For 9 crystals of space group P4/mmm, we collect here the net spin moments per atom as calculated with HSEsol using the unnamed code. The geometries were taken from an earlier relaxation carried out with PBEsol. The mean atomic mass is not a calculated result but follows directly from the chemical formula.

```json
[
  {"crystal": "ZrRu2PbO6", "mean atomic mass (u)": 59.7, "net moment per atom (μB)": 0.200},
  {"crystal": "La2NiSiO6", "mean atomic mass (u)": 46.1, "net moment per atom (μB)": 0.200},
  {"crystal": "CoHgPb2O4", "mean atomic mass (u)": 92.2, "net moment per atom (μB)": 0.107},
  {"crystal": "ZnCoPb2S4", "mean atomic mass (u)": 83.4, "net moment per atom (μB)": 0.125},
  {"crystal": "La2ScFeO6", "mean atomic mass (u)": 47.5, "net moment per atom (μB)": 0.300},
  {"crystal": "BiVO4", "mean atomic mass (u)": 54.0, "net moment per atom (μB)": 0.218},
  {"crystal": "Sr2FeRuO6", "mean atomic mass (u)": 42.8, "net moment per atom (μB)": 0.520},
  {"crystal": "CaCoO2", "mean atomic mass (u)": 32.8, "net moment per atom (μB)": 0.627},
  {"crystal": "Ba2FeHgS4", "mean atomic mass (u)": 82.4, "net moment per atom (μB)": 0.460}
]
```

The mean atomic mass and the net spin moment per atom tend to run counter to each other, with a higher mean atomic mass generally accompanied by a smaller net spin moment per atom. Not every crystal follows this pattern. Compare Ba2FeHgS4 and La2NiSiO6, whose mean atomic mass values are 82.4 u and 46.1 u, respectively. Although the mean atomic mass of Ba2FeHgS4 is higher, its net spin moment per atom (0.460 μB) is larger than that of La2NiSiO6 (0.200 μB). The net spin moment per atom spans from 0.107 μB for CoHgPb2O4 up to 0.627 μB for CaCoO2. The 3 crystals that contain lead have a mean net spin moment per atom of 0.144 μB, compared with 0.388 μB for the rest.